Table of maximum atomic spin moment, electron affinity, mean nearest-neighbour distance and ionisation energy for films that contain oxygen

This entry records maximum atomic spin moment, electron affinity, mean nearest-neighbour distance and ionisation energy of 8 films that contain oxygen. The values were calculated with PBE, using the unnamed plane-wave code.

```
crystal        crystal structure    film  max. spin moment of an atom (μB)  electron affinity (eV)  mean nearest-neighbour distance (Å)  ionisation energy (eV)
CoCu2O3(100)                Pmmn   3.8 Å                              1.84                   5.656                               1.7554                    5.85
Fe2TeO6(001)            P4_2/mnm   9.0 Å                              3.44                   5.446                               1.8855                    5.57
Ni2O3(0001)                 R-3c   6.6 Å                              1.08                   5.260                               1.8571                    5.28
MnMoO4(001)                 P2/c   7.5 Å                              3.81                   5.011                               1.8397                    5.46
FeSiO3(001)                 C2/c   5.0 Å                              3.44                   4.693                               1.7115                    5.18
TiTaO4(110)               I4_1md   9.5 Å                              0.66                   4.284                               1.9359                    4.38
NaFeO2(11-20)               R-3m   9.2 Å                              3.74                   3.356                               1.9997                    3.52
Ba2MnO3(001)                C2/c  12.7 Å                              3.68                   1.609                               2.1943                    2.19
```

In most pairs of crystals, the one with the higher ionisation energy had the smaller mean nearest-neighbour distance. The comparison of Fe2TeO6(001) with FeSiO3(001) ran the other way. With 5.57 eV against 5.18 eV, Fe2TeO6(001) had the higher ionisation energy, yet its mean nearest-neighbour distance of 1.8855 Å was larger than the 1.7115 Å of FeSiO3(001).